Calculated formation energy, band gap and mean nearest-neighbour distance of crystals that contain beryllium

For 10 crystals that contain beryllium, the table lists formation energy, band gap and mean nearest-neighbour distance. These are calculated values, obtained with optB88-vdW in VASP. The mean atomic mass isn't a calculated result, of course: it follows directly from the formula.

| crystal | structure | formation energy (eV/atom) | mean atomic mass (u) | band gap (eV) | mean nearest-neighbour distance (Å) |
|---|---|---|---|---|---|
| ZnBeTe2 | Pmc2_1 | -0.42 | 82.4 | 1.686 | 2.51 |
| BeAu2SnS4 | I-4 | -0.42 | 81.2 | 0.000 | 2.27 |
| BeAg2SnS4 | I-4 | -0.58 | 59.0 | 0.847 | 2.27 |
| Be2PbP2 | P-3m1 | -0.20 | 57.4 | 0.000 | 2.39 |
| Be2HgP2 | P-3m1 | -0.04 | 56.1 | 0.000 | 2.35 |
| Na2BeSnS4 | I-4 | -1.06 | 37.7 | 2.197 | 2.32 |
| ZnBeS2 | Pmc2_1 | -1.11 | 34.6 | 3.195 | 2.17 |
| Li2BeSnS4 | I-4 | -1.14 | 33.7 | 2.364 | 2.24 |
| CaBe2P2 | P-3m1 | -0.86 | 24.0 | 0.861 | 2.37 |
| MgBe2P2 | P-3m1 | -0.58 | 20.9 | 0.800 | 2.30 |

If you compare two crystals, the one with the higher formation energy usually has the smaller band gap. ZnBeTe2 goes against this: its formation energy is higher than that of BeAg2SnS4 (-0.42 eV/atom against -0.58 eV/atom), yet its band gap is larger (1.686 eV against 0.847 eV). The mean band gap is 0.415 eV for the 4 crystals that contain phosphorus and 1.715 eV for all the others. It is worth keeping in mind that some of these crystals exist only on paper, and calculations of this sort don't reveal which can be made.